Listing of mean nearest-neighbour distance, transverse speed of sound and Young's modulus for crystals of space group R3m

The table lists mean nearest-neighbour distance, transverse speed of sound and Young's modulus for 7 crystals of space group R3m, calculated with PBEsol in Quantum ESPRESSO. Whether every crystal listed can be made remains open, since calculations of this kind do not show it. Some exist only on paper.

```
crystal,mean nearest-neighbour distance (Å),transverse speed of sound (km/s),Young's modulus (GPa)
Pb2ClF3,2.5210,1.4,38.24
AlGaB2N4,1.6644,5.6,349.10
K2IBrO6,1.9824,2.0,37.15
B2SbAs,2.1162,4.2,236.65
ZnHgS2,2.3734,1.9,59.52
Sc2CdO4,2.0773,2.7,95.65
ZnBeTeSe,2.3241,2.6,87.40
```

Across the table, mean nearest-neighbour distances and transverse speeds of sound mostly move in opposite directions. Compare B2SbAs with K2IBrO6: the mean nearest-neighbour distance of B2SbAs is larger at 2.1162 Å (against 1.9824 Å), but its transverse speed of sound of 4.2 km/s is higher than the 2.0 km/s of K2IBrO6.